# Calculated distance to the site's neighbours and maximum gap near the Fermi level for point defects in crystals that contain phosphorus

The distance to the site's neighbours and maximum gap near the Fermi level of 14 point defects in crystals that contain phosphorus were computed in the unnamed code at the PBEsol level and are listed here.

\begin{tabular}{lrrrr}
\hline
crystal & crystal structure & defect & mean distance to neighbours (Å) & max. gap near the Fermi level (eV) \\
\hline
B3Sb2P & P3m1 & S-doped, +1\% biaxial strain in the (0001) plane, cell of 24 atoms & 2.041 & 0.32 \\
CuPN2 & I-42d & Pt-doped, cell of 32 atoms & 2.157 & 1.02 \\
InPS4 & C2 & As-doped, +0.75\% biaxial strain in the (100) plane, cell of 30 atoms & 2.185 & 2.00 \\
BP & wurtzite & Hg-doped, cell of 72 atoms & 2.315 & 0.46 \\
Al5Ga3AsP7 & R3m & Zn-doped, cell of 48 atoms & 2.355 & 1.11 \\
GaP & zinc blende & 12.5\% Ge & 2.395 & 0.47 \\
Al6GaP7 & Cm & Ti-doped, cell of 42 atoms & 2.408 & 1.19 \\
CdP2 & Pna2\_1 & 12.5\% Au & 2.440 & 1.23 \\
Al3Sb2P & Imm2 & Zn-doped, cell of 30 atoms & 2.515 & 0.80 \\
AlIn5As2P4 & Cm & Ge-doped, cell of 36 atoms & 2.552 & 0.48 \\
Cd2Si2As3P & C2 & Hg-doped, cell of 32 atoms & 2.608 & 0.78 \\
Al5In3P8 & Cm & Sb-doped, cell of 32 atoms & 2.614 & 1.16 \\
Al5GaAs3P3 & P3m1 & Pb-doped, cell of 48 atoms & 2.646 & 0.44 \\
Al2GaAs2P & Cm & 25\% Te & 2.697 & 1.17 \\
\hline
\end{tabular}

Sorting by the distance to the site's neighbours leaves the maximum gap near the Fermi level without a clear pattern. GaP with 12.5% Ge and Ti-doped Al6GaP7 have nearly the same distance to the site's neighbours, 2.395 Å and 2.408 Å, but clearly different maximum gaps near the Fermi level: 0.47 eV and 1.19 eV.